# Calculated effective hole mass and lattice parameter a of crystals of space group P31m that contain nitrogen

Using GPAW at the PBEsol level, we have calculated the effective hole mass and lattice parameter a of 8 crystals of space group P31m that contain nitrogen. The results are collected in the table below.

```json
[
  {"crystal": "AlB5N6", "hole mass (mₑ)": 0.746, "a (Å)": 4.59},
  {"crystal": "Al5GaN6", "hole mass (mₑ)": 0.631, "a (Å)": 5.43},
  {"crystal": "AlGa5N6", "hole mass (mₑ)": 0.447, "a (Å)": 5.56},
  {"crystal": "B6P5N", "hole mass (mₑ)": 0.383, "a (Å)": 5.34},
  {"crystal": "B6PN5", "hole mass (mₑ)": 0.662, "a (Å)": 4.61},
  {"crystal": "Sc5AlN6", "hole mass (mₑ)": 0.369, "a (Å)": 6.28},
  {"crystal": "Al3B3SbP2N3", "hole mass (mₑ)": 0.462, "a (Å)": 5.59},
  {"crystal": "Al5BN6", "hole mass (mₑ)": 0.696, "a (Å)": 5.26}
]
```

A larger lattice parameter a is, for the most part, accompanied by a smaller effective hole mass. Al3B3SbP2N3 and B6P5N run counter to this tendency. The lattice parameter a of Al3B3SbP2N3 (5.59 Å) exceeds that of B6P5N (5.34 Å), whereas the effective hole mass of Al3B3SbP2N3 (0.462 mₑ) is larger than that of B6P5N (0.383 mₑ). Of the crystals considered, Sc5AlN6 has the largest lattice parameter a, at 6.28 Å, whereas AlB5N6 has the smallest, at 4.59 Å. Averaged over the 5 crystals that contain boron, the lattice parameter a is 5.08 Å. For the other crystals the mean is 5.76 Å.